Below are 7 crystals of space group Cm that contain sulfur. The band gaps shown for them are PBE+D3(BJ) results from VASP 6.6.1. The atoms were not relaxed in these runs. That step had been done before, with PBE. The mean atomic mass is given by the composition. The calculations do not produce it.

```
crystal   mean atomic mass (u)  band gap (eV)
Zn3TeSeS                 72.46          0.971
Li4GeCS6                 25.40          1.269
Li3PSe3S                 40.10          2.002
Ag4GeCS6                 59.04          0.640
Sn4Se5S3                 80.49          0.409
Na4GeCS6                 30.75          1.292
Li3PSeS3                 28.37          2.448
```

Put the band gap next to the mean atomic mass. Where the band gap is larger, the mean atomic mass is mostly lower. Not every pair follows this. For Li3PSe3S, the band gap is 2.002 eV, above the 1.269 eV of Li4GeCS6. But the mean atomic mass of Li3PSe3S is 40.10 u, which is higher than the 25.40 u of Li4GeCS6. In the table, Li3PSeS3 has the largest band gap. That value is 2.448 eV. At the other end sits Sn4Se5S3, with 0.409 eV. Keep in mind that PBE+D3(BJ) tends to give band gaps below the measured values. A word of caution. Some of these crystals exist only on paper. Calculations of this kind cannot tell whether they can be made.